Listed here are 16 point defects in crystals that contain aluminium with their substitution energy, change in volume per atom and density of states near the Fermi level, all calculated with r2SCAN+rVV10 using the unnamed code.

| crystal | crystal structure | defect | substitution energy (eV) | change in volume (%) | DOS within 0.4 eV of the Fermi level (states/eV per atom) |
|---|---|---|---|---|---|
| TiAlCu2 | Heusler | Ni-doped, cell of 32 atoms | −0.72 | −0.45 | 0.39 |
| AlPd | CsCl type | Pt-doped, cell of 32 atoms | −0.27 | 0.07 | 0.32 |
| Li5Al4 | C2/m | Zn-doped, cell of 72 atoms | −0.07 | −0.41 | 0.15 |
| CaAl2 | cubic Laves | Pb-doped, cell of 48 atoms | 0.22 | 1.12 | 0.45 |
| Al5Mo | R-3c | Ga-doped, cell of 48 atoms | 0.33 | 0.01 | 0.24 |
| Mg2AlIn | P2/m | Si-doped, cell of 32 atoms | 0.37 | −0.41 | 0.38 |
| Al6Ni2CuPt | P3m1 | Si-doped, cell of 30 atoms | 0.46 | −0.69 | 0.20 |
| AlPt3 | I4/mcm | Ni-doped, cell of 32 atoms | 0.46 | −0.93 | 0.52 |
| Al8CoCuRu2 | P4/mmm | Pd-doped, cell of 48 atoms | 0.51 | 0.16 | 0.33 |
| TiAl | P4/mmm | Pb-doped, cell of 32 atoms | 0.94 | 1.52 | 0.77 |
| AlRu | CsCl type | Mo-doped, cell of 32 atoms | 1.20 | 1.17 | 0.60 |
| Al3Co | P4/mmm | Zn-doped, cell of 32 atoms | 1.34 | 1.14 | 0.43 |
| Al3Ni2 | P-3m1 | Fe-doped, cell of 45 atoms | 1.67 | 0.07 | 0.32 |
| AlNi7 | Fm-3m | Cd-doped, cell of 32 atoms | 2.41 | 1.69 | 0.99 |
| AlNi | CsCl type | Hf-doped, cell of 32 atoms | 3.06 | 4.33 | 0.52 |
| Ti2AlN | P6_3/mmc | P-doped, cell of 32 atoms | 3.71 | 3.61 | 0.43 |

At 3.71 eV, the substitution energy of P-doped Ti2AlN is the highest in the table. The substitution energy of Ni-doped TiAlCu2, at −0.72 eV, is the lowest. There is a general tendency for a higher substitution energy to be accompanied by a larger change in volume per atom.

One departure from the tendency involves Si-doped Al6Ni2CuPt and Pt-doped AlPd. Although Si-doped Al6Ni2CuPt has the higher substitution energy of the two, at 0.46 eV against −0.27 eV, its change in volume per atom of −0.69 % is smaller than the 0.07 % of Pt-doped AlPd. Averaged over the 4 crystals that contain nickel, the substitution energy is 1.90 eV. For the others the mean is 0.67 eV.